**Films with (010) faces that contain silicon: work function, density of states near the Fermi level and surface energy**

The work function, density of states near the Fermi level and surface energy given here for 10 films with (010) faces that contain silicon were obtained by calculation, using PBE as implemented in VASP 6.6.1.

| crystal | crystal structure | film | work function (eV) | DOS within 0.2 eV of the Fermi level (states/eV per atom) | surface energy (J/m²) |
|---|---|---|---|---|---|
| Si3Ge4Sn2C(010) | Imm2 | 6.0 Å | 4.752 | 0.40 | 0.9 |
| CoAgSi2(010) | Pmn2_1 | 19.5 Å | 5.048 | 0.58 | 1.0 |
| SiGeC(010) | C2/m | 6.9 Å | 4.442 | 0.26 | 1.1 |
| CoPdSi2(010) | P2_1/m | 8.2 Å | 4.604 | 0.52 | 1.8 |
| MoSiGe(010) | P2_1/m | 3.4 Å | 4.502 | 0.57 | 1.8 |
| ScNbSi2(010) | Pmc2_1 | 5.2 Å | 3.958 | 0.97 | 1.9 |
| PdWSi(010) | Pnma | 5.5 Å | 4.593 | 0.72 | 2.0 |
| WMoSi4(010) | P2_1/m | 6.8 Å | 4.262 | 0.64 | 2.2 |
| W3Si5Ge(010) | Fmm2 | 20.7 Å | 4.333 | 0.39 | 2.3 |
| ZrTiSi2(010) | Pmn2_1 | 6.8 Å | 2.697 | 0.58 | 2.4 |

As a general tendency, the work function is smaller where the surface energy is higher. Compare PdWSi(010) with SiGeC(010). Although PdWSi(010) has the higher surface energy (2.0 J/m², against 1.1 J/m² for SiGeC(010)), its work function of 4.593 eV is larger than the 4.442 eV of SiGeC(010). The largest work function in the table belongs to CoAgSi2(010), at 5.048 eV. The smallest belongs to ZrTiSi2(010), at 2.697 eV.